Results for crystals that contain potassium: calculated density, volume per atom and band gap

Calculations with r2SCAN+rVV10 in VASP 6.6.1 provided the density, volume per atom and band gap of 8 crystals that contain potassium, which are presented in the following table.

```
crystal            structure  density (g/cm³)  volume per atom (Å³)  band gap (eV)
K4TiO4                   P-1            2.662                  18.6           3.72
KRh2P2                I4/mmm            5.190                  19.6           0.00
K4PbO4                   P-1            3.833                  20.6           2.09
CsKAgAuCl6             F-43m            4.385                  26.1           0.00
KCdCl3      cubic perovskite            3.111                  27.5           2.56
KNa3Br4                Pm-3m            3.152                  28.2           4.79
KCl                rock salt            2.043                  30.3           5.82
KMnBi                 P4/nmm            5.481                  30.6           0.93
```

With a density of 5.481 g/cm³, KMnBi stands at the top of the set. KCl stands at the bottom, with 2.043 g/cm³. The data suggest an inverse tendency: where the density is higher, the band gap is usually smaller. One departure from the trend concerns KMnBi and CsKAgAuCl6. With 5.481 g/cm³ against 4.385 g/cm³, KMnBi has the higher density, but its band gap (0.93 eV) is larger than that of CsKAgAuCl6 (0.00 eV).